Results for density of states near the Fermi level and surface energy of films that contain scandium

For 12 films that contain scandium, the density of states near the Fermi level and surface energy were calculated with PBEsol using FLEUR, and the values are given below.

| crystal | crystal structure | film | DOS within 0.2 eV of the Fermi level (states/eV per atom) | surface energy (J/m²) |
|---|---|---|---|---|
| ScSe(001) | rock salt | 13.5 Å | 0.6 | 0.448 |
| ScS(001) | rock salt | 10.3 Å | 0.6 | 0.648 |
| ScIn3(111) | Cu3Au type | 7.7 Å | 0.7 | 0.784 |
| ScP(001) | rock salt | 10.5 Å | 0.1 | 0.894 |
| LiSc(110) | P4/mmm | 12.5 Å | 1.4 | 0.929 |
| Sc2ZnPb(110) | P4/mmm | 4.9 Å | 0.9 | 0.975 |
| ScBi(110) | rock salt | 14.7 Å | 0.3 | 1.035 |
| ScN(001) | rock salt | 13.4 Å | 0.0 | 1.348 |
| Sc3Al(111) | Cu3Au type | 5.1 Å | 1.6 | 1.375 |
| Sc2In(10-10) | P6_3/mmc | 12.9 Å | 1.0 | 1.411 |
| ScAl(110) | CsCl type | 7.1 Å | 1.0 | 1.528 |
| ScB2(10-11) | P6/mmm | 10.7 Å | 0.3 | 2.619 |

The lowest surface energy was calculated for ScSe(001) and the highest for ScB2(10-11), with values of 0.448 J/m² and 2.619 J/m² respectively. The density of states near the Fermi level does not follow the surface energy in any clear way here.